The table below lists the distance to the site's neighbours and change in volume per atom of 10 point defects in crystals that contain gallium. All values were calculated with revTPSS in VASP.

```
crystal	crystal structure	defect	mean distance to neighbours (Å)	change in volume (%)
Al3Ga3AsP5	P1	Pb-doped, cell of 36 atoms	2.70	2.47
GaInO3	P6_3/mmc	25% Ge	2.15	-1.36
Ga5Sb2As2P	Imm2	10% Pb	2.87	3.96
Al3Ga2As3P2	Cm	16.7% Si	2.37	-0.96
Ga2PN	P3m1	C-doped, cell of 36 atoms	1.97	-3.36
AlGa3InSb5	R3m	Sn-doped, cell of 30 atoms	2.70	-0.55
Ga3In3Sb4P2	C222	Sn-doped, cell of 24 atoms	2.82	0.82
GaAs	zinc blende	25% Si	2.40	-1.08
GaInSb2	R3m	25% Zn, −1.5% biaxial strain in the (0001) plane	2.61	-1.97
Al2Ga3Sb4As	Imm2	25% Se	2.53	-3.44
```

The distance to the site's neighbours ranged from 1.97 Å for C-doped Ga2PN to 2.87 Å for Ga5Sb2As2P with 10% Pb. Crystals with a larger change in volume per atom tended to have a larger distance to the site's neighbours as well. An exception to this was GaInO3 with 25% Ge: its change in volume per atom (-1.36 %) was larger than that of Al2Ga3Sb4As with 25% Se (-3.44 %), but its distance to the site's neighbours (2.15 Å) was smaller than that of Al2Ga3Sb4As with 25% Se (2.53 Å). The mean distance to the site's neighbours was 2.71 Å for the 5 crystals that contain antimony and 2.32 Å for the remaining ones.